For 11 crystals that contain copper we calculated the formation energy, volume per atom and density with PBE in VASP, and the results are in the table below. Keep in mind that the mean atomic mass is worked out from the formula alone.

```
crystal     structure  formation energy (eV/atom)  mean atomic mass (u)  volume per atom (Å³)  density (g/cm³)
GaCuSn2O6          R3                       -1.36                  46.7                11.865            6.531
LiCuRhBi        F-43m                       -0.07                  95.6                16.552            9.590
CuRhP           P-62m                       -0.23                  65.8                12.942            8.444
CuHg2Ir        P4/mmm                        0.41                 164.2                17.077           15.970
Al3CuPt         P-3m1                       -0.62                  67.9                15.796            7.140
TaCu          WC type                        0.26                 122.2                15.657           12.965
BaFeCuAs2       I-4m2                       -0.55                  81.3                21.474            6.288
BaYCu2O5       P4/mmm                       -1.89                  48.1                12.729            6.281
VGaCu4Se8          C2                       -0.24                  71.9                23.058            5.178
Cu2HgSnSe4        I-4                       -0.27                  95.3                25.630            6.173
NiCu             Cmmm                        0.06                  61.1                11.418            8.888
```

The formation energy ranges from -1.89 eV/atom for BaYCu2O5 up to 0.41 eV/atom for CuHg2Ir. There is a rough trend that the formation energy is higher where the density is higher. The trend breaks for GaCuSn2O6 and VGaCu4Se8. GaCuSn2O6 has a density of 6.531 g/cm³ and VGaCu4Se8 one of 5.178 g/cm³, yet the formation energy is -1.36 eV/atom for GaCuSn2O6 and -0.24 eV/atom for VGaCu4Se8, so lower for GaCuSn2O6. Al3CuPt and Cu2HgSnSe4 are a further case. With a density of 7.140 g/cm³ against 6.173 g/cm³, Al3CuPt has the higher density, and still its formation energy is lower: -0.62 eV/atom for Al3CuPt, -0.27 eV/atom for Cu2HgSnSe4. Compare BaYCu2O5 and Cu2HgSnSe4. Their densities are close, 6.281 g/cm³ and 6.173 g/cm³, while their formation energies are clearly apart, -1.89 eV/atom and -0.27 eV/atom.